We calculated the defect formation energy and density of states near the Fermi level of 9 point defects in crystals that contain tungsten with r2SCAN, using VASP 6.6.1. The table collects the results.

| crystal | crystal structure | defect | defect formation energy (eV) | DOS within 0.4 eV of the Fermi level (states/eV per atom) |
|---|---|---|---|---|
| Zr3WMo2N6 | R3 | W-on-Mo antisite (site 2 of 2), cell of 36 atoms | 0.64 | 0.25 |
| TiIr2WO8 | Immm | Ir vacancy, cell of 23 atoms | 1.34 | 0.35 |
| Zr2WSi2 | P4/mbm | W vacancy, cell of 29 atoms | 2.03 | 0.38 |
| VWN2 | Imm2 | N vacancy, cell of 31 atoms | 2.28 | 0.41 |
| Ta2W | P4/mmm | W vacancy, cell of 23 atoms | 3.20 | 0.93 |
| TaWMo2N4 | P-6m2 | N vacancy (next to 3 Mo and 3 Ta), cell of 31 atoms | 3.31 | 0.36 |
| ZrTiWSi6 | P2 | Zr vacancy, cell of 35 atoms | 3.92 | 0.32 |
| Nb2WSi3C6 | P3m1 | Si vacancy (site 1 of 3), cell of 47 atoms | 5.66 | 0.30 |
| HfTi5W2C8 | C2/m | Ti vacancy (site 3 of 3), cell of 31 atoms | 8.22 | 0.28 |

The density of states near the Fermi level ranges from 0.25 states/eV per atom for the W-on-Mo antisite in Zr3WMo2N6 up to 0.93 states/eV per atom for the W vacancy in Ta2W. No clear link between the density of states near the Fermi level and the defect formation energy shows up in these rows. The defects are neutral, and their energies are for atoms exchanged with the pure elements.